Below are 6 crystals of space group R32 that contain oxygen. For each one, Quantum ESPRESSO 7.5 calculations at the PBEsol level give the formation energy and transverse speed of sound shown.

```
crystal    formation energy (eV/atom)  transverse speed of sound (km/s)
ScGaO3                         -2.732                               4.1
YAlO3                          -3.194                               4.1
AlInO3                         -2.302                               3.9
LiTa2AgO6                      -2.380                               2.9
ZrCdO3                         -2.474                               2.5
KZn2BO3F2                      -2.166                               2.1
```

In general, a higher transverse speed of sound goes with a lower formation energy in this table. AlInO3 and ZrCdO3 go against the tendency. The transverse speed of sound of AlInO3 is higher (3.9 km/s, compared with 2.5 km/s), and still its formation energy is higher: -2.302 eV/atom compared with -2.474 eV/atom.